Here are 6 crystals that contain scandium together with their density, mean nearest-neighbour distance and band gap. These values are calculated, not measured: the method is vdW-DF-C09, and the program is SIESTA 5.4.2.

\begin{tabular}{lrrr}
\hline
crystal & density (g/cm³) & mean nearest-neighbour distance (Å) & band gap (eV) \\
\hline
ScGe2SbS5 (P3m1) & 4.125 & 2.630 & 0.63 \\
ScNbP2Br2 (Pm) & 4.373 & 2.517 & 0.59 \\
Mg2ScTaO6 (Fm-3m) & 4.932 & 2.129 & 1.18 \\
Y2Sc3N5 (R-3m) & 5.099 & 2.309 & 0.00 \\
ScFeBi2O6 (R-3) & 7.944 & 2.107 & 0.46 \\
ScAu4 (I4/m) & 15.859 & 2.885 & 0.00 \\
\hline
\end{tabular}

There is no obvious tendency linking mean nearest-neighbour distance and band gap among these crystals.